### Results for cobalt-doped crystals that contain sulfur: distance to the site's neighbours and change in volume per atom

Below are the distance to the site's neighbours and change in volume per atom of 10 cobalt-doped crystals that contain sulfur. All values were calculated at the PET-OMat-S level with UPET.

```
crystal,crystal structure,defect,mean distance to neighbours (Å),change in volume (%)
Ni3S4,Fd-3m,"Co-doped, cell of 28 atoms",2.2460,-0.377
CuAgS,Cmcm,"Co-doped, +1.5% biaxial strain in the (001) plane, cell of 24 atoms",2.2921,0.292
ZnS,zinc blende,"Co-doped, cell of 54 atoms",2.2978,-0.344
NaCrS2,R-3m,"Co-doped, cell of 28 atoms",2.3238,-1.255
HfZnCu2S4,I-4,"Co-doped, cell of 32 atoms",2.2919,-0.146
Cr4AlCuS8,F-43m,"Co-doped, cell of 28 atoms",2.3132,-1.505
CuInS2,P-4m2,"Co-doped, cell of 32 atoms",2.2946,0.183
CuS2,Pa-3,"Co-doped, cell of 24 atoms",2.2954,-1.935
NbCu3S4,P-43m,"Co-doped, cell of 32 atoms",2.3414,0.193
TaCu3S4,P-43m,"Co-doped, cell of 32 atoms",2.3472,0.088
```

Within this table, knowing the distance to the site's neighbours of a crystal tells one little about its change in volume per atom. Of the crystals listed, Co-doped TaCu3S4 has the largest distance to the site's neighbours, at 2.3472 Å, while Co-doped Ni3S4 has the smallest, at 2.2460 Å.